## Crystals of space group Amm2: density and mean nearest-neighbour distance

This table holds density and mean nearest-neighbour distance for 9 crystals of space group Amm2. The values come from CHGNet 0.3.0 calculations run in the chgnet package. The column for mean atomic mass is taken from the formula, not from the calculations.

<table>
<tr><th>crystal</th><th>density (g/cm³)</th><th>mean nearest-neighbour distance (Å)</th><th>mean atomic mass (u)</th></tr>
<tr><td>NiCu3Ag2Sn2</td><td>9.1</td><td>2.6812</td><td>87.8</td></tr>
<tr><td>AuSbSeS</td><td>7.9</td><td>2.6751</td><td>107.4</td></tr>
<tr><td>CaZrSeO2</td><td>4.3</td><td>2.3373</td><td>48.5</td></tr>
<tr><td>NbPb2BiO6</td><td>7.3</td><td>2.0773</td><td>81.2</td></tr>
<tr><td>MgZrTiO5</td><td>3.9</td><td>1.9790</td><td>30.4</td></tr>
<tr><td>ZrGeO3</td><td>4.8</td><td>1.9546</td><td>42.4</td></tr>
<tr><td>TaVSb2O10</td><td>4.5</td><td>1.8586</td><td>45.4</td></tr>
<tr><td>MgV2ZnO6</td><td>3.3</td><td>1.8503</td><td>28.8</td></tr>
<tr><td>Mg2CrSO8</td><td>3.0</td><td>1.6538</td><td>21.7</td></tr>
</table>

In most pairs, the crystal with the higher mean atomic mass also has the higher density. An exception appears with CaZrSeO2 (mean atomic mass 48.5 u, density 4.3 g/cm³) and ZrGeO3 (mean atomic mass 42.4 u, density 4.8 g/cm³): the crystal with the higher mean atomic mass, CaZrSeO2, has the lower density. For CaZrSeO2 the volume per atom is 18.646 Å³, and for ZrGeO3 it is 14.801 Å³. This is why CaZrSeO2 ends up less dense, even with the heavier atoms. The density ranges from 3.0 g/cm³ for Mg2CrSO8 up to 9.1 g/cm³ for NiCu3Ag2Sn2. For the 3 crystals that contain magnesium, the mean density is 3.4 g/cm³. For all other crystals it is 6.3 g/cm³.